## Maximum zone-centre phonon frequency without LO shift, lattice parameter c, density of states near the Fermi level and minimum optical phonon frequency of crystals of space group R32 that contain tin: calculated values

For 6 crystals of space group R32 that contain tin, I calculated the maximum zone-centre phonon frequency without LO shift, lattice parameter c, density of states near the Fermi level and minimum optical phonon frequency with PBEsol in the unnamed code. The results are in the table below.

\begin{tabular}{lrrrr}
\hline
crystal & max. phonon at Γ, no LO shift (cm⁻¹) & c (Å) & DOS within 0.2 eV of the Fermi level (states/eV per atom) & min. optical phonon at Γ (cm⁻¹) \\
\hline
Au5Sn & 141.58 & 14.398 & 0.3 & 41.68 \\
Ag5Sn & 166.38 & 14.293 & 0.3 & 69.94 \\
Pd5Sn & 210.94 & 13.779 & 0.6 & 75.64 \\
Cu5Sn & 236.10 & 12.875 & 0.3 & 79.71 \\
Ni5Sn & 283.61 & 12.553 & 1.3 & 116.04 \\
CuSnO3 & 619.29 & 14.260 & 0.5 & 93.64 \\
\hline
\end{tabular}

Crystals with a higher minimum optical phonon frequency tend, on the whole, to have a higher density of states near the Fermi level as well. This does not hold for Cu5Sn and Pd5Sn. The minimum optical phonon frequency of Cu5Sn is higher, at 79.71 cm⁻¹ against 75.64 cm⁻¹, but its density of states near the Fermi level is lower, at 0.3 states/eV per atom against 0.6 states/eV per atom.